For 11 crystals of space group Pmmm that contain selenium, the table gives the lattice parameter b, lattice parameter a and formation energy. These are calculated values, obtained with PET-OMat-S in UPET.

| crystal | b (Å) | a (Å) | formation energy (eV/atom) |
|---|---|---|---|
| Mg3SnTe2Se2 | 6.01 | 4.13 | -0.787 |
| Mg3PtTe2Se2 | 5.65 | 4.06 | -0.637 |
| Pb2TeSe | 6.41 | 4.51 | -0.478 |
| Sn3PbTeSe2S | 6.15 | 4.33 | -0.416 |
| Cd2Sn2TeSe3 | 5.94 | 4.26 | -0.390 |
| Cd2Pb2Te3Se | 6.37 | 4.41 | -0.358 |
| Zn2Sn2TeSe3 | 5.70 | 4.15 | -0.290 |
| Hg2Sn2TeSe3 | 5.91 | 4.28 | -0.208 |
| Cd2Ge2Te3Se | 6.03 | 4.22 | -0.198 |
| Cd2Hg2Te3Se | 6.03 | 4.28 | -0.154 |
| Ge4TeSe2S | 5.73 | 4.02 | -0.147 |

There is a tendency for the lattice parameter a and the lattice parameter b to rise together, so a larger lattice parameter a usually comes with a larger lattice parameter b. One exception is Hg2Sn2TeSe3, with a lattice parameter a of 4.28 Å and a lattice parameter b of 5.91 Å, compared with Cd2Ge2Te3Se, with a lattice parameter a of 4.22 Å and a lattice parameter b of 6.03 Å. Its lattice parameter a is larger, but its lattice parameter b is smaller.

The lattice parameter a spans from 4.02 Å for Ge4TeSe2S to 4.51 Å for Pb2TeSe. Along Zn2Sn2TeSe3 4.15 Å, Cd2Sn2TeSe3 4.26 Å, Hg2Sn2TeSe3 4.28 Å, where one element moves down its group and the rest stays the same, the lattice parameter a goes up at every step. Crystals that contain lead, 3 in this table, average 4.42 Å in lattice parameter a, while the others average 4.17 Å.